### Properties of films with (001) faces that contain oxygen: ionisation energy, mean nearest-neighbour distance and band gap

For 9 films with (001) faces that contain oxygen, the ionisation energy, mean nearest-neighbour distance and band gap were computed with PBEsol using the unnamed code, and the results are given in the table.

| crystal | crystal structure | film | ionisation energy (eV) | mean nearest-neighbour distance (Å) | band gap (eV) |
|---|---|---|---|---|---|
| HfO2(001) | – | 10 Å, O at the surface | 7.29 | 2.026 | 3.65 |
| MoPbO4(001) | I4_1/a | 12.0 Å | 6.99 | 1.894 | 2.51 |
| GeO2(001) | P4_12_12 | 10.8 Å | 8.07 | 1.728 | 2.14 |
| YGaO3(001) | C2/m | 18.1 Å | 6.69 | 1.929 | 1.67 |
| LuGaO3(001) | C2/m | 11.9 Å | 6.48 | 1.899 | 1.65 |
| Ti3O5(001) | Cmcm | 5.0 Å | 4.74 | 1.850 | 0.78 |
| LaBiO4(001) | – | 10 Å, O at the surface | 5.80 | 2.135 | 0.64 |
| SnO2(001) | rutile | 8.0 Å | 6.46 | 2.006 | 0.59 |
| Ba2CuP2O8(001) | C2/m | 19.8 Å | 5.01 | 1.737 | 0.41 |

- Values of the band gap extend from 3.65 eV in the case of HfO2(001) to 0.41 eV in the case of Ba2CuP2O8(001).
- Across the table, the ionisation energy is usually higher where the band gap is larger.
- Compared with SnO2(001), Ti3O5(001) has a larger band gap (0.78 eV versus 0.59 eV) but a lower ionisation energy (4.74 eV versus 6.46 eV), contrary to the general pattern.